Below you'll find volume per atom, density of states near the Fermi level and density for 14 crystals that contain niobium. These are calculated values. I used VASP with PBEsol. The mean atomic mass column comes straight from the formula, not from the calculations.

| crystal | structure | volume per atom (Å³) | mean atomic mass (u) | DOS within 0.2 eV of the Fermi level (states/eV per atom) | density (g/cm³) |
|---|---|---|---|---|---|
| Nb2VN3 | I4/mmm | 9.928 | 46.5 | 0.62 | 7.77 |
| Nb2CN | R-3m | 10.827 | 53.0 | 0.32 | 8.12 |
| HfNb2CN2 | P-3m1 | 10.978 | 67.4 | 0.36 | 10.19 |
| NbMnC | I-4m2 | 12.043 | 53.3 | 0.69 | 7.35 |
| NbCr2Si6 | C222 | 12.657 | 40.6 | 0.44 | 5.33 |
| Nb2N | CdI2 type | 13.414 | 66.6 | 0.37 | 8.25 |
| Nb5Al2C3 | R-3m | 13.645 | 55.5 | 0.30 | 6.75 |
| Nb2Al3CuRu4 | Amm2 | 14.125 | 73.5 | 0.53 | 8.64 |
| TiNbSi2Ge2 | F222 | 14.879 | 57.0 | 0.28 | 6.37 |
| TiTaNb2Ru4 | Amm2 | 15.140 | 102.4 | 0.93 | 11.23 |
| NbMoAs2 | Pmm2 | 16.459 | 84.7 | 0.43 | 8.54 |
| ZrNb3Si2Ge2 | Pmm2 | 16.530 | 71.4 | 0.55 | 7.17 |
| Ti5Nb | Pmm2 | 16.638 | 55.4 | 1.20 | 5.53 |
| NbIn | I4_1/amd | 19.094 | 103.9 | 0.61 | 9.03 |

The volume per atom ranges from 9.928 Å³ for Nb2VN3 to 19.094 Å³ for NbIn. Mean atomic mass and volume per atom tend to go together. Where the mean atomic mass is higher, the volume per atom is usually larger too. It doesn't hold for every pair. Nb2Al3CuRu4 has a mean atomic mass of 73.5 u and Ti5Nb one of 55.4 u. Still, the volume per atom of Nb2Al3CuRu4 (14.125 Å³) is smaller than that of Ti5Nb (16.638 Å³). Group the crystals by whether they contain nitrogen. The 4 that do have a mean volume per atom of 11.287 Å³. The others come to 15.121 Å³.